### Results for crystals that contain zinc: Debye temperature, volume per atom and longitudinal speed of sound

Listed in the table are the Debye temperature, volume per atom and longitudinal speed of sound of 10 crystals that contain zinc, computed with Stillinger-Weber using the LAMMPS code.

```
crystal        structure  elastic Debye temperature (K)  volume per atom (Å³)  longitudinal speed of sound (km/s)
Zn4TeS3             Amm2                          330.1                  22.2                                 5.5
Zn5CdTe3S3          P3m1                          286.7                  24.7                                 5.1
CdZnS2            Pmc2_1                          316.4                  22.2                                 5.0
Zn4Te3Se            Amm2                          240.7                  26.9                                 4.2
ZnCdSe2           Pmc2_1                          262.1                  25.1                                 4.2
ZnCd3Te2S2          Cmm2                          249.0                  27.7                                 4.2
Zn5Te4Se             I-4                          232.6                  27.2                                 4.1
ZnHg4S5            I-4m2                          203.5                  24.0                                 3.8
ZnCd2Hg3Te3S3         Cm                          202.5                  28.3                                 3.6
ZnCdHgTe3             Cc                          172.9                  31.9                                 3.2
```

If you sort the table by Debye temperature, you will find that a higher Debye temperature generally means a higher longitudinal speed of sound. One exception is worth pointing out: CdZnS2 has a higher Debye temperature than Zn5CdTe3S3 (316.4 K against 286.7 K), but its longitudinal speed of sound is lower, 5.0 km/s compared with 5.1 km/s.